# The elastic constant C44 and lattice parameter a of crystals of the CsCl type that contain magnesium

Listed below are the elastic constant C44 and lattice parameter a of 11 crystals of the CsCl type that contain magnesium, as calculated in MACE 0.3.16 with MACE-MPA-0.

```
crystal  C44 (GPa)   a (Å)
MgRh          70.3  3.1343
MgTi          66.2  3.3754
MgPd          55.4  3.1793
MgSc          50.0  3.5938
MgAu          46.1  3.3015
YMg           42.8  3.8070
MgAg          41.6  3.3320
GdMg          41.0  3.8225
LuMg          38.3  3.7329
LaMg          35.3  3.9646
LiMg          27.5  3.4377
```

The highest elastic constant C44 in the table belongs to MgRh, at 70.3 GPa, while the lowest is that of LiMg, at 27.5 GPa. In most cases, a larger lattice parameter a is accompanied by a lower elastic constant C44. The tendency does not hold for MgSc and MgAg. The lattice parameter a is 3.5938 Å for MgSc and 3.3320 Å for MgAg, but the elastic constant C44 of MgSc, 50.0 GPa, is higher than the 41.6 GPa of MgAg. Another case of this kind concerns YMg and LiMg. Of the two, YMg has the larger lattice parameter a, 3.8070 Å as opposed to 3.4377 Å, whereas its elastic constant C44 is higher: 42.8 GPa against 27.5 GPa for LiMg.